### The density, maximum zone-centre phonon frequency without LO shift and minimum optical phonon frequency of crystals that contain carbon

The density, maximum zone-centre phonon frequency without LO shift and minimum optical phonon frequency of 8 crystals that contain carbon are given in the table below. None of these values is measured: each was calculated with SevenNet-0 in SevenNet.

| crystal | density (g/cm³) | max. phonon at Γ, no LO shift (cm⁻¹) | min. optical phonon at Γ (cm⁻¹) |
|---|---|---|---|
| Nb2InC (P6_3/mmc) | 8.03 | 586.47 | 39.9 |
| Hf5AlSiC3 (R3m) | 10.50 | 571.92 | 41.2 |
| Si5Ge2SnC4 (P3m1) | 4.36 | 844.92 | 47.5 |
| Fe3Co3Pb2C2 (Pmmm) | 10.78 | 469.26 | 55.5 |
| TiNb2C (R-3m) | 6.77 | 599.00 | 76.4 |
| Ta3VC4 (Pm-3m) | 12.29 | 550.84 | 79.8 |
| NbCrC2 (R-3m) | 6.99 | 658.64 | 90.0 |
| Zr5C2N3 (C2/m) | 6.84 | 578.99 | 124.0 |

In most cases a higher density goes with a lower maximum zone-centre phonon frequency without LO shift. Nb2InC and Zr5C2N3 are a case where the tendency fails, since Nb2InC has the higher density (8.03 g/cm³ compared with 6.84 g/cm³) but a maximum zone-centre phonon frequency without LO shift that is higher (586.47 cm⁻¹ compared with 578.99 cm⁻¹). The density is highest for Ta3VC4, at 12.29 g/cm³, and lowest for Si5Ge2SnC4, at 4.36 g/cm³. It should be remembered that these calculations cannot tell us whether every one of these crystals can be made. Some are known only on paper.